### Defect formation energy, maximum shift of a host atom and outward shift of the neighbours for a set of chromium vacancies

So far, 13 chromium vacancies have been calculated with PBE in VASP 6.6.1, and their defect formation energy, maximum shift of a host atom and outward shift of the neighbours are listed in the table.

| crystal | crystal structure | defect | defect formation energy (eV) | max. shift of a host atom (Å) | mean outward shift of neighbours (Å) |
|---|---|---|---|---|---|
| ZrHfCrN3 | P3m1 | Cr vacancy, cell of 23 atoms | 0.4 | 0.10 | 0.09 |
| NbCr2 | cubic Laves | Cr vacancy, cell of 23 atoms | 2.6 | 0.07 | -0.07 |
| NbCrN | P4/nmm | Cr vacancy, cell of 23 atoms | 2.7 | 0.05 | 0.05 |
| ZnCr2Se4 | spinel | Cr vacancy, cell of 27 atoms | 2.9 | 0.13 | 0.04 |
| CrSi2 | I4/mmm | Cr vacancy, cell of 26 atoms | 3.1 | 0.03 | -0.01 |
| KCrS2 | R-3m | Cr vacancy, cell of 27 atoms | 3.8 | 0.29 | 0.27 |
| Cr2HgS4 | spinel | Cr vacancy, cell of 27 atoms | 3.8 | 0.21 | 0.14 |
| LaCrO3 | R-3c | Cr vacancy, cell of 29 atoms | 3.9 | 0.23 | 0.15 |
| ZnCr2O4 | I4_1/amd | Cr vacancy, cell of 27 atoms | 4.2 | 0.25 | 0.18 |
| MgCr2O4 | I4_1/amd | Cr vacancy, cell of 27 atoms | 4.2 | 0.27 | 0.19 |
| CrFeO3 | R-3 | Cr vacancy, cell of 39 atoms | 4.6 | 0.26 | 0.19 |
| TaCrO4 | Cmmm | Cr vacancy, −3% biaxial strain in the (001) plane, cell of 23 atoms | 4.7 | 0.33 | 0.19 |
| MnCrO4 | Cmmm | Cr vacancy, cell of 23 atoms | 6.6 | 0.19 | 0.13 |

The largest outward shift of the neighbours in the table belongs to the Cr vacancy in KCrS2, at 0.27 Å, and the smallest to the Cr vacancy in NbCr2, at -0.07 Å. Looking across the table, maximum shift of a host atom and outward shift of the neighbours tend to rise together, although the trend is not strict. For the Cr vacancy in NbCr2 and the Cr vacancy in NbCrN, things go the other way: the Cr vacancy in NbCr2 leads in maximum shift of a host atom with 0.07 Å against 0.05 Å, but its outward shift of the neighbours is smaller, at -0.07 Å compared with 0.05 Å. Of the crystals listed, 6 contain oxygen. Their mean outward shift of the neighbours is 0.17 Å, while the remaining ones average 0.07 Å. The defects are neutral, and their energies are for atoms exchanged with the pure elements.